### Ionisation energy, band gap and electron affinity for a set of sheets that contain selenium

We calculate the ionisation energy, band gap and electron affinity of 6 sheets that contain selenium. We use r2SCAN and run the calculations in GPAW 26.7.0. The table below shows the results. We take the structures as relaxed with r2SCAN+D3(BJ).

```
crystal	form	ionisation energy (eV)	band gap (eV)	electron affinity (eV)
SnSe2	parallel, Se over Sn	6.3	0.88	5.43
Pt2SnSe4S2	2 layers	6.0	1.47	4.56
InSe	3 layers	5.8	1.25	4.51
NbSeSBr2	2 layers	5.7	1.35	4.39
GaSe	3 layers	5.6	1.88	3.69
MoTeSe	4 layers	5.1	0.62	4.49
```

As a rule, a larger electron affinity comes with a higher ionisation energy. The rule is a tendency, not a law. An exception is MoTeSe against NbSeSBr2. Its electron affinity is larger (4.49 eV against 4.39 eV), yet its ionisation energy is lower (5.1 eV against 5.7 eV).